**A table of crystals that contain tungsten with formation energy, transverse speed of sound and minimum optical phonon frequency**

The formation energy, transverse speed of sound and minimum optical phonon frequency below are computed values. We got them with MACE-MPA-0 in MACE 0.3.16, for 6 crystals that contain tungsten.

<table>
<tr><th>crystal</th><th>structure</th><th>formation energy (eV/atom)</th><th>transverse speed of sound (km/s)</th><th>min. optical phonon at Γ (cm⁻¹)</th></tr>
<tr><td>CoWGe</td><td>P3_112</td><td>0.11</td><td>1.41</td><td>55.46</td></tr>
<tr><td>Ta2CuW</td><td>P4/mmm</td><td>0.02</td><td>2.23</td><td>87.56</td></tr>
<tr><td>Ru4WMo3</td><td>P-6m2</td><td>0.08</td><td>2.63</td><td>42.71</td></tr>
<tr><td>Pt2WMo</td><td>Pmm2</td><td>-0.29</td><td>2.73</td><td>81.27</td></tr>
<tr><td>TiWSi2Ge2</td><td>P4mm</td><td>-0.23</td><td>3.48</td><td>91.41</td></tr>
<tr><td>NbAl6W</td><td>Cmmm</td><td>-0.30</td><td>4.05</td><td>93.57</td></tr>
</table>

Now compare the transverse speed of sound with the formation energy. A higher transverse speed of sound mostly comes with a lower formation energy. Here's an exception. The transverse speed of sound of Ru4WMo3, 2.63 km/s, is higher than the 2.23 km/s of Ta2CuW. Even so, the formation energy of Ru4WMo3 is higher: 0.08 eV/atom, where Ta2CuW has 0.02 eV/atom. Which crystal has the highest formation energy? That's CoWGe, at 0.11 eV/atom. The lowest belongs to NbAl6W, at -0.30 eV/atom.